The table lists defect formation energy, outward shift of the neighbours and maximum shift of a host atom for 6 point defects in crystals that contain gallium, calculated with PBE in VASP 6.6.1.

| crystal | crystal structure | defect | defect formation energy (eV) | mean outward shift of neighbours (Å) | max. shift of a host atom (Å) |
|---|---|---|---|---|---|
| Ga3As2P | P3m1 | P vacancy, cell of 23 atoms | 2.89 | −0.13 | 0.558 |
| Ga5InP6 | P3m1 | P vacancy (site 1 of 6), cell of 35 atoms | 3.31 | −0.17 | 0.262 |
| Ga2PN | R3m | Ga-on-P antisite, cell of 28 atoms | 2.16 | 0.05 | 0.152 |
| GaAlN2 | P3m1 | N vacancy (next to 1 Al and 3 Ga), cell of 31 atoms | 3.65 | −0.06 | 0.086 |
| Al3GaO6 | R3 | Ga-on-Al antisite (site 2 of 3), cell of 40 atoms | 3.11 | 0.06 | 0.074 |
| Al2GaN3 | P3m1 | N vacancy (site 4 of 6), cell of 47 atoms | 5.58 | −0.03 | 0.074 |

Crystals with a larger outward shift of the neighbours mostly have a smaller maximum shift of a host atom. The P vacancy in Ga3As2P and the P vacancy in Ga5InP6 depart from this. The outward shift of the neighbours of the P vacancy in Ga3As2P is larger (−0.13 Å against −0.17 Å), but its maximum shift of a host atom is larger (0.558 Å against 0.262 Å). Crystals that contain phosphorus (3 of them) average 0.324 Å in maximum shift of a host atom. The remaining crystals average 0.078 Å.

Neutral defects only. The reference for exchanged atoms is the pure elements.